# Computed work function, surface energy, density of states near the Fermi level and net spin moment per atom of films that contain iron

The values in this table are work function, surface energy, density of states near the Fermi level and net spin moment per atom for 10 films that contain iron, calculated in GPAW 26.7.0 at the PBEsol level.

| crystal | crystal structure | film | work function (eV) | surface energy (J/m²) | DOS within 0.2 eV of the Fermi level (states/eV per atom) | net moment per atom (μB) |
|---|---|---|---|---|---|---|
| FeF2(001) | rutile | 4.2 Å | 4.12 | 0.58 | 0.47 | 1.3 |
| Fe2MoB4(001) | Immm | 12.5 Å | 4.69 | 2.74 | 0.51 | 0.3 |
| Fe2As(001) | P4/nmm | 5.8 Å | 4.25 | 1.00 | 0.73 | 1.3 |
| Mn3FeTe4(10-10) | P-3m1 | 10.6 Å | 4.59 | 0.68 | 0.80 | 1.6 |
| Fe4Co(110) | I4/m | 8.9 Å | 4.18 | 2.98 | 0.83 | 2.5 |
| FeCu(110) | P4/mmm | 7.0 Å | 4.58 | 2.16 | 0.85 | 1.4 |
| Nb2CrFe(110) | P4/mmm | 8.6 Å | 4.53 | 2.71 | 0.90 | 0.3 |
| FeNi(101) | P4/mmm | 6.1 Å | 5.04 | 2.51 | 0.92 | 1.7 |
| FeW3(110) | Fm-3m | 8.7 Å | 4.89 | 3.25 | 1.03 | 0.4 |
| MnFe2Co(110) | P4mm | 7.9 Å | 4.93 | 2.95 | 1.20 | 2.0 |

On the whole, the work function rises along with the density of states near the Fermi level: where the density of states near the Fermi level is higher, the work function is usually larger too. Fe4Co(110) and Fe2MoB4(001) are a case where the trend breaks. Although Fe4Co(110) has the higher density of states near the Fermi level, at 0.83 states/eV per atom versus 0.51 states/eV per atom, its work function is smaller, at 4.18 eV versus 4.69 eV. At the top end of the work function column sits FeNi(101) with 5.04 eV. At the bottom end sits FeF2(001) with 4.12 eV.